The Fermi velocity and density of states near the Fermi level of crystals that contain tantalum from calculation

The table lists the Fermi velocity and density of states near the Fermi level of 7 crystals that contain tantalum, calculated with RPBE in GPAW. The crystal structures had been relaxed with PBEsol before these calculations. The column for mean atomic mass followed from the composition alone and did not depend on the calculations.

```
crystal,structure,mean Fermi velocity (×10⁵ m/s),DOS within 0.2 eV of the Fermi level (states/eV per atom),mean atomic mass (u)
TaVCN,P3m1,2.9,0.7,64
TaB2,P6/mmm,8.8,0.3,68
TiTaSi2,Pmm2,5.0,0.5,71
TiTaC,P3m1,2.7,1.0,80
TaCo3,Cu3Au type,2.7,0.9,89
TaNbN,P3m1,6.4,0.4,96
TaC,WC type,3.7,0.8,96
```

The data showed a general tendency for the density of states near the Fermi level to be lower where the Fermi velocity was higher. The tendency did not hold for TaC compared with TaVCN: with a higher Fermi velocity (3.7 ×10⁵ m/s against 2.9 ×10⁵ m/s), TaC had a higher density of states near the Fermi level, 0.8 states/eV per atom against 0.7 states/eV per atom. The 3 crystals that contain carbon had a mean Fermi velocity of 3.1 ×10⁵ m/s, compared with 5.7 ×10⁵ m/s for the others.